**Table of transverse speed of sound, Young's modulus and maximum zone-centre phonon frequency without LO shift for a set of crystals of space group Pm**

The table below lists the transverse speed of sound, Young's modulus and maximum zone-centre phonon frequency without LO shift of 20 crystals of space group Pm, all calculated with MACE-MPA-0 in MACE.

```
crystal      transverse speed of sound (km/s)  Young's modulus (GPa)  max. phonon at Γ, no LO shift (cm⁻¹)
CoPtIr2Si4                                2.8                  232.8                                 425.0
NiPtIr2Si4                                2.8                  226.9                                 422.5
Nb3WC2N2                                  3.5                  325.5                                 546.3
Fe3Ni5                                    3.0                  200.7                                 270.9
NiPd3Pt4Si8                               2.6                  177.8                                 373.8
NiCu2Sn                                   2.2                  117.8                                 208.6
YSc4InN6                                  4.9                  310.5                                 614.9
WGeO5                                     3.2                  170.1                                 863.3
Hf2Ta3NbC6                                4.2                  541.8                                 662.1
Ni3Au3Sn2                                 1.3                   60.0                                 195.1
HfSiGeN4                                  2.2                   82.6                                 844.5
Mg2ZnCdS4                                 2.5                   53.6                                 326.9
Ni2PdRuGe4                                2.4                  129.1                                 254.5
Si4GePbN8                                 3.7                  175.7                                 910.5
Ni2PtRuGe4                                2.3                  136.1                                 260.7
MgCu7O8                                   1.8                   46.9                                 533.5
Fe4CoNi4Pt                                2.8                  205.3                                 268.0
In3AsPN                                   2.2                   71.5                                 450.8
HfNb3Si3Ge                                3.3                  224.2                                 398.3
Hf2TiTaO8                                 2.5                  147.2                                 669.0
```

There is a general tendency for a higher Young's modulus to come with a higher transverse speed of sound, with some exceptions. An exception to this trend shows up with Si4GePbN8 and CoPtIr2Si4. Although Si4GePbN8 has the higher transverse speed of sound of the two (3.7 km/s against 2.8 km/s), its Young's modulus is lower, at 175.7 GPa against 232.8 GPa. YSc4InN6 stands out with the highest transverse speed of sound in the table (4.9 km/s), and Ni3Au3Sn2 has the lowest transverse speed of sound (1.3 km/s). Averaged over the 3 crystals that contain niobium, the transverse speed of sound is 3.7 km/s. For the others it is 2.7 km/s.